## Calculated mean nearest-neighbour distance, formation energy and density of crystals that contain molybdenum

Listed below are 17 crystals that contain molybdenum with their mean nearest-neighbour distance, formation energy and density, as obtained from r2SCAN+SOC calculations in the unnamed code. The mean atomic mass derives from the composition alone and was not part of the calculations.

```
crystal            mean atomic mass (u)  mean nearest-neighbour distance (Å)  formation energy (eV/atom)  density (g/cm³)
VMoN (Imma)                          54                                 2.02                     −0.6797            7.972
TaMoN (P4/nmm)                       97                                 2.19                     −0.8807           13.063
TaMoCN (R3m)                         76                                 2.13                     −0.5427           11.623
TaMoN2 (Pmm2)                        76                                 2.19                     −0.8730           12.138
VMo3N4 (P-3m1)                       49                                 2.13                     −0.6915            8.483
HfTaMoC3 (Imm2)                      82                                 2.22                     −0.6076           12.107
Ti3MoSi2 (Fmm2)                      49                                 2.55                     −0.6715            5.442
RhMo3 (Pm-3n)                        98                                 2.55                      0.0132           10.665
Ta3Mo2 (R-3m)                       147                                 2.75                     −0.1799           14.418
TiMo3N4 (P-3m1)                      49                                 2.15                     −0.8121            8.222
VMoGe4 (Cmmm)                        73                                 2.65                     −0.0876            8.188
VMoSiGe3 (Cm)                        65                                 2.62                     −0.1534            7.593
TiMo2Si6 (C222)                      45                                 2.51                     −0.4712            5.577
GaMo2C (P6_3/mmc)                    68                                 2.27                     −0.1549            8.583
TiMo (Cmmm)                          72                                 2.66                     −0.0730            7.555
Al2Mo (P6/mmm)                       50                                 2.59                     −0.1741            5.546
AgPtW3Mo3 (Pmmm)                    143                                 2.79                      0.2595           15.172
```

The table shows a tendency for the density to be higher in crystals whose mean atomic mass is higher. The tendency does not hold in every case. Compare TiMo and VMo3N4: the former has the higher mean atomic mass (72 u against 49 u), but its density is lower (7.555 g/cm³ against 8.483 g/cm³). Although the atoms of TiMo are heavier than those of VMo3N4, TiMo has the lower density, because its volume per atom of 15.806 Å³ exceeds the 9.661 Å³ of VMo3N4.